Listed here are 13 point defects in crystals that contain cadmium and their change in volume per atom, maximum gap near the Fermi level and distance to the site's neighbours, each value calculated by VASP 6.6.1 with PBE.

| crystal | crystal structure | defect | change in volume (%) | max. gap near the Fermi level (eV) | mean distance to neighbours (Å) |
|---|---|---|---|---|---|
| MgCdSe2 | P6_3mc | 6.25% Br | 2.521 | 1.12 | 2.95 |
| Cd2SeS | P3m1 | Cl-doped, cell of 36 atoms | 2.017 | 0.62 | 2.87 |
| ZnCd3S4 | P-43m | Br-doped, cell of 32 atoms | 2.854 | 1.13 | 2.86 |
| Cd2TeSe | Cm | 11.1% Sb | 0.929 | 0.31 | 2.79 |
| MgCdS2 | R3m | As-doped, cell of 28 atoms | 1.051 | 1.30 | 2.61 |
| Cd2HgSeS2 | P3m1 | P-doped, cell of 36 atoms | −0.012 | 0.21 | 2.52 |
| ZnCd2S3 | P3m1 | Mg-doped, cell of 24 atoms | −1.099 | 1.32 | 2.45 |
| ZnCdSeS | Pmm2 | Al-doped, cell of 32 atoms | −0.128 | 0.90 | 2.39 |
| Cd4SiSnO8 | F-43m | 25% In | 1.029 | 0.20 | 2.29 |
| Cd2SnO4 | Imma | Bi-doped, cell of 28 atoms | 2.703 | 0.90 | 2.28 |
| MgZnCdO3 | P3m1 | Al-doped, cell of 24 atoms | −0.254 | 0.85 | 2.00 |
| Ga2CdO4 | spinel | Si-doped, cell of 28 atoms | −0.652 | 1.43 | 1.85 |
| MgZnCd2O4 | P3m1 | Al-doped, cell of 32 atoms | −2.786 | 0.25 | 1.81 |

MgCdSe2 with 6.25% Br has the largest distance to the site's neighbours at 2.95 Å. Al-doped MgZnCd2O4 has the smallest distance to the site's neighbours at 1.81 Å. On the whole, change in volume per atom follows distance to the site's neighbours: the larger the distance to the site's neighbours, the larger the change in volume per atom, with exceptions. One exception: the distance to the site's neighbours of Cd2TeSe with 11.1% Sb is larger than that of Bi-doped Cd2SnO4, 2.79 Å against 2.28 Å, yet its change in volume per atom, 0.929 %, is smaller than 2.703 %. The 5 crystals that contain oxygen have a mean distance to the site's neighbours of 2.05 Å, the rest 2.68 Å.